The table lists the net spin moment per atom and density of states near the Fermi level of 8 crystals of space group P3m1, which we calculate with LDA in CP2K. The crystal structures come from an earlier relaxation with PBEsol. The formula alone gives the mean atomic mass, so this column is not a calculated result.

```
crystal	net moment per atom (μB)	mean atomic mass (u)	DOS within 0.2 eV of the Fermi level (states/eV per atom)
MnHgTeSe	1.23	115.52	0.1
MnSiSb2	0.92	81.64	0.5
TiAlN2	0.02	25.72	0.6
MnCrAsP	1.05	53.21	0.8
ZrCrCN	0.00	42.31	0.9
CoCu2Ag	0.00	73.47	1.3
CrFeAsP	0.00	53.43	1.3
MnFeCo	0.00	56.57	1.4
```

For the remaining crystals the mean net spin moment per atom is 0.01 μB, while for the 4 that contain manganese it is 0.80 μB. The density of states near the Fermi level tends to fall as the net spin moment per atom rises: where the net spin moment per atom is larger, the density of states near the Fermi level is mostly lower. MnCrAsP and MnSiSb2 go against this tendency. The net spin moment per atom of MnCrAsP is larger (1.05 μB against 0.92 μB), yet its density of states near the Fermi level is higher (0.8 states/eV per atom against 0.5 states/eV per atom).